# Calculated mean nearest-neighbour distance and surface energy for films with (11-20) faces that contain phosphorus

Below are the mean nearest-neighbour distance and surface energy of 10 films with (11-20) faces that contain phosphorus, all calculated with PET-MAD-S 1.6+D3(BJ) using UPET 0.3.1.

| crystal | crystal structure | film | mean nearest-neighbour distance (Å) | surface energy (J/m²) |
|---|---|---|---|---|
| In5As2P3(11-20) | R3m | 4.2 Å | 2.524 | 0.660 |
| Al5SbAs3P(11-20) | R3m | 4.1 Å | 2.388 | 0.745 |
| Al2PN(11-20) | P3m1 | 5.2 Å | 1.954 | 0.973 |
| AlGa4P5(11-20) | R3m | 7.7 Å | 2.325 | 1.064 |
| AlGa3As3P(11-20) | R3m | 7.9 Å | 2.391 | 0.900 |
| GaInAsP(11-20) | P3m1 | 6.1 Å | 2.422 | 0.708 |
| ZnAlPS(11-20) | R3m | 17.2 Å | 2.295 | 0.940 |
| SrIn2P2(11-20) | P6_3/mmc | 4.1 Å | 2.578 | 0.774 |
| In5As3P2(11-20) | R3m | 6.5 Å | 2.567 | 0.801 |
| AlInP2(11-20) | R3m | 12.1 Å | 2.386 | 0.943 |

The mean nearest-neighbour distance is largest for SrIn2P2(11-20) (2.578 Å) and smallest for Al2PN(11-20) (1.954 Å). The mean nearest-neighbour distance and the surface energy tend to move in opposite directions in this set.

SrIn2P2(11-20) does not follow this: its mean nearest-neighbour distance is larger than that of In5As2P3(11-20) (2.578 Å against 2.524 Å), yet its surface energy is higher (0.774 J/m² against 0.660 J/m²). In5As3P2(11-20) and Al5SbAs3P(11-20) likewise do not follow the tendency. With 2.567 Å against 2.388 Å, In5As3P2(11-20) has the larger mean nearest-neighbour distance, while its surface energy, 0.801 J/m², is higher than the 0.745 J/m² of Al5SbAs3P(11-20). Although Al5SbAs3P(11-20) and AlInP2(11-20) match closely in mean nearest-neighbour distance (2.388 Å against 2.386 Å), their surface energy is clearly different (0.745 J/m² against 0.943 J/m²).